## Band gaps of crystals with the wurtzite structure

Listed below are 9 crystals with the wurtzite structure together with their band gaps. The values come from PBE0 calculations performed in VASP. Before these calculations, all structures were relaxed with PBEsol. The mean atomic mass is not a calculated result but follows directly from the chemical formula.

| crystal | band gap (eV) | mean atomic mass (u) |
|---|---|---|
| InSb | 1.02 | 118 |
| GaSb | 1.43 | 96 |
| SiGe | 1.69 | 50 |
| CdO | 1.79 | 64 |
| AlSb | 2.33 | 74 |
| BP | 2.36 | 21 |
| AlP | 3.38 | 29 |
| CuI | 3.44 | 95 |
| AlN | 6.28 | 20 |

Crystals with a larger band gap tend to have a lower mean atomic mass, although the trend is not without exceptions. The trend does not hold for CuI and SiGe. Although the band gap of CuI is larger (3.44 eV compared with 1.69 eV), its mean atomic mass of 95 u is higher than the 50 u of SiGe. Among the crystals listed, AlN has the largest band gap, at 6.28 eV, while InSb has the smallest, at 1.02 eV.